None of the numbers below were measured. The formation energy and density of these 9 crystals of space group I-4m2 were calculated with SevenNet-0 in SevenNet.

| crystal | formation energy (eV/atom) | density (g/cm³) |
|---|---|---|
| MnNiSb | -0.179 | 7.53 |
| AlGa2Sb2As | 0.030 | 5.97 |
| In5Sb3As2 | -0.152 | 5.37 |
| In2CuPSe2 | -0.380 | 5.19 |
| Ga2CuPSe2 | -0.469 | 4.95 |
| TiNbO4 | -2.763 | 4.47 |
| LaYP2O8 | -3.051 | 4.38 |
| ZrSiO4 | -2.784 | 4.25 |
| Al2CuPSe2 | -0.638 | 3.91 |

Here density and formation energy go hand in hand. Where the density is higher, the formation energy is usually higher too. Not every crystal fits. LaYP2O8 has a density of 4.38 g/cm³ and Al2CuPSe2 one of 3.91 g/cm³, so the density of LaYP2O8 is higher. Yet the formation energy of LaYP2O8 is lower: -3.051 eV/atom against -0.638 eV/atom.